# Overview of elastic constant C12 and estimated Vickers hardness in crystals that contain tin

We ran SevenNet-l3i5 calculations in SevenNet for 18 crystals that contain tin, and the table shows the resulting elastic constant C12 and estimated Vickers hardness.

```
crystal       structure  C12 (GPa)  estimated Vickers hardness (GPa)
Si4SnC5            P3m1      149.8                              16.6
SiSnC2           P6_3mc      113.3                              13.7
Si4SnC5             I-4      104.6                              18.6
SnC         zinc blende      103.0                              10.0
SiSn3C4           P-43m      102.6                              11.9
Sn3N4            P6_3/m       88.8                               5.4
Si3GeSn2C4          R3m       86.8                              10.2
Si11Sn             P3m1       53.6                               6.3
Si3Ge2Sn           P3m1       47.9                               5.0
Si3Ge5Sn2         I-4m2       45.3                               4.0
Si9Sn             I-4m2       42.5                               6.1
GeSn           wurtzite       42.4                               2.5
Ge3Sn             P-4m2       42.4                               2.8
Si3Ge3Sn2          P3m1       42.2                               3.8
SiGe2Sn3           P3m1       41.5                               2.5
SiSn               P3m1       39.7                               3.3
SiSn           wurtzite       31.8                               4.0
Si2GeSn3           P3m1       31.6                               3.3
```

Looking at estimated Vickers hardness and elastic constant C12 side by side, most crystals with a higher estimated Vickers hardness also show a higher elastic constant C12. An example that goes the other way: the estimated Vickers hardness of SiSn (wurtzite) (4.0 GPa) is higher than that of GeSn (2.5 GPa), and still SiSn (wurtzite) has a lower elastic constant C12, 31.8 GPa compared with 42.4 GPa. If you split the table, the 6 crystals that contain carbon come to a mean estimated Vickers hardness of 13.5 GPa, compared with 4.1 GPa for the rest.